We calculated the maximum zone-centre phonon frequency without LO shift, minimum direct gap, shear modulus and bulk modulus of 11 crystals that contain chlorine with LDA. The calculations were run in SIESTA. The results are in the table.

| crystal | structure | max. phonon at Γ, no LO shift (cm⁻¹) | minimum direct gap (eV) | shear modulus (GPa) | bulk modulus (GPa) |
|---|---|---|---|---|---|
| BaBiClO2 | Cmcm | 556 | 3.253 | 21.9 | 50.0 |
| TiSnCl6 | Fm-3m | 354 | 1.527 | 10.2 | 37.5 |
| Li4I3Cl | P3m1 | 383 | 4.234 | 4.9 | 16.7 |
| LiCl | rock salt | 265 | 6.786 | 29.9 | 42.6 |
| Hf2BrN2Cl | R3m | 645 | 2.368 | 27.9 | 62.7 |
| LiAgCl2 | R-3m | 305 | 3.108 | 14.3 | 48.3 |
| PbBiClO2 | Cmcm | 538 | 1.846 | 24.8 | 62.4 |
| NaLiCl2 | P4/mmm | 266 | 5.650 | 21.2 | 34.9 |
| Zr2BrN2Cl | R3m | 620 | 2.011 | 27.3 | 59.9 |
| Zn3CdCl8 | R-3m | 273 | 4.041 | 14.4 | 30.5 |
| Mg2BrCl3 | P3m1 | 395 | 4.601 | 15.0 | 26.7 |

LiCl has the highest shear modulus in the table, at 29.9 GPa. Li4I3Cl has the lowest shear modulus, at 4.9 GPa. In most cases, a higher shear modulus goes with a higher bulk modulus. There may be exceptions. An exception is LiCl. Its shear modulus is higher than that of PbBiClO2, at 29.9 GPa against 24.8 GPa. Its bulk modulus is lower, though, at 42.6 GPa against 62.4 GPa. The same happens with NaLiCl2 and LiAgCl2. NaLiCl2 has a higher shear modulus than LiAgCl2, 21.2 GPa compared with 14.3 GPa. Its bulk modulus is lower, though: 34.9 GPa compared with 48.3 GPa.